Each of the 10 crystals of space group I-42d in the table was calculated with PBEsol using VASP 6.6.1, and the columns give their static permittivity and density.

```
crystal,static relative permittivity,density (g/cm³)
HfSi2N4,22.35,6.7
AgPN2,11.50,6.4
LiInSe2,8.97,4.5
LiGaSe2,8.68,4.2
SiSe2,9.17,4.0
NaGaSe2,9.46,4.0
CdCN2,6.99,3.8
NaPN2,9.76,3.1
SiS2,7.86,2.4
SiO2,3.90,2.2
```

There is a general tendency in the table for the density to be higher when the static permittivity is higher. NaPN2 and LiGaSe2 show that the rule can fail. The static permittivity is higher for NaPN2 (9.76) than for LiGaSe2 (8.68), whereas the density is lower for NaPN2 (3.1 g/cm³) than for LiGaSe2 (4.2 g/cm³).